The table below lists the mean nearest-neighbour distance and surface energy of 8 films with (100) faces, all of which were calculated with MACE-MPA-0 in MACE.

\begin{tabular}{lrrrr}
\hline
crystal & crystal structure & film & mean nearest-neighbour distance (Å) & surface energy (J/m²) \\
\hline
FeSbAs(100) & Pmn2\_1 & 7.5 Å & 2.36 & 1.1 \\
Ni2Ge(100) & Pnma & 5.2 Å & 2.37 & 1.3 \\
NiPdGe2(100) & Pmn2\_1 & 5.2 Å & 2.41 & 1.1 \\
Zn3TeSeS(100) & Imm2 & 6.1 Å & 2.42 & 0.3 \\
WP(100) & Pnma & 8.5 Å & 2.47 & 2.4 \\
PdPtW(100) & Imm2 & 5.5 Å & 2.59 & 2.5 \\
TaW(100) & C2/m & 6.4 Å & 2.71 & 3.4 \\
Pt3W(100) & I4/mmm & 5.9 Å & 2.73 & 2.2 \\
\hline
\end{tabular}

Crystals with a larger mean nearest-neighbour distance tend to have a higher surface energy as well, although the trend is not strict. An exception to the trend appears when Zn3TeSeS(100) is compared with Ni2Ge(100). The mean nearest-neighbour distance of Zn3TeSeS(100), 2.42 Å, is larger than that of Ni2Ge(100), 2.37 Å, and still its surface energy is lower, 0.3 J/m² against 1.3 J/m². At the upper end of the surface energy values stands TaW(100) with 3.4 J/m², and at the lower end stands Zn3TeSeS(100) with 0.3 J/m².